### Results for films that contain mercury: band gap and mean nearest-neighbour distance

The table below lists the band gap and mean nearest-neighbour distance of 11 films that contain mercury, calculated with r2SCAN in VASP 6.6.1.

| crystal | crystal structure | film | band gap (eV) | mean nearest-neighbour distance (Å) |
|---|---|---|---|---|
| Cd4HgS5(11-20) | R3m | 4.1 Å | 2.212 | 2.4647 |
| ZnHgSe2(11-20) | P3m1 | 6.2 Å | 1.820 | 2.4618 |
| ZnCdHgTe3(010) | Imm2 | 6.7 Å | 1.499 | 2.7140 |
| MgHgSe2(11-20) | R3m | 10.7 Å | 1.482 | 2.5630 |
| Hg2TeSe(11-20) | R3m | 4.6 Å | 1.450 | 2.6501 |
| CdHg4S5(100) | Imm2 | 8.3 Å | 1.175 | 2.4872 |
| CdHg2Te3(11-20) | P3m1 | 9.2 Å | 1.164 | 2.7777 |
| HgS(110) | zinc blende | 8.3 Å | 1.000 | 2.4873 |
| HgTe(110) | zinc blende | 13.8 Å | 0.588 | 2.7793 |
| KHg2(110) | Imma | 10.8 Å | 0.000 | 3.2109 |
| LiHg(110) | CsCl type | 6.9 Å | 0.000 | 2.8286 |

Although the mean nearest-neighbour distance of Cd4HgS5(11-20) (2.4647 Å) is close to that of HgS(110) (2.4873 Å), their band gap differs markedly: 2.212 eV against 1.000 eV. There is a broad tendency for a larger mean nearest-neighbour distance to go with a smaller band gap. For ZnCdHgTe3(010) and CdHg4S5(100) the pattern is reversed: ZnCdHgTe3(010) has the larger mean nearest-neighbour distance (2.7140 Å vs 2.4872 Å) but the larger band gap (1.499 eV vs 1.175 eV). For the 3 entries that contain selenium, the mean band gap comes to 1.584 eV. For all other entries it is 0.955 eV.